**Calculated volume per atom and density of crystals of space group P6_3mc**

Here we collect the volume per atom and density of 9 crystals of space group P6_3mc. The values come from calculations with WC, run in SIESTA 5.4.2. The column for mean atomic mass does not come from the calculations. It is taken from the formula.

| crystal | volume per atom (Å³) | density (g/cm³) | mean atomic mass (u) |
|---|---|---|---|
| TiSiC2 | 11.77 | 3.527 | 25.0 |
| SiC | 10.51 | 3.168 | 20.0 |
| NbAlWC | 13.80 | 9.498 | 78.9 |
| TiGeO4 | 22.95 | 2.225 | 30.7 |
| HfSiC2 | 13.17 | 7.271 | 57.6 |
| TiSn | 23.82 | 5.807 | 83.3 |
| ZrSiC2 | 13.31 | 4.471 | 35.8 |
| LuAuSn | 22.27 | 12.197 | 163.5 |
| SiSn | 27.39 | 4.449 | 73.4 |

In most cases, a larger volume per atom comes with a higher mean atomic mass. SiSn and LuAuSn break the pattern. The volume per atom is 27.39 Å³ for SiSn and 22.27 Å³ for LuAuSn. The mean atomic mass is 73.4 u for SiSn and 163.5 u for LuAuSn, so that of SiSn is lower.

TiGeO4 and NbAlWC also break the trend. TiGeO4 has the larger volume per atom, 22.95 Å³ compared with 13.80 Å³. But its mean atomic mass, 30.7 u, is lower than the 78.9 u of NbAlWC. The series TiSiC2 11.77 Å³, ZrSiC2 13.31 Å³, HfSiC2 13.17 Å³ changes one element down a group. Its volume per atom follows no single direction.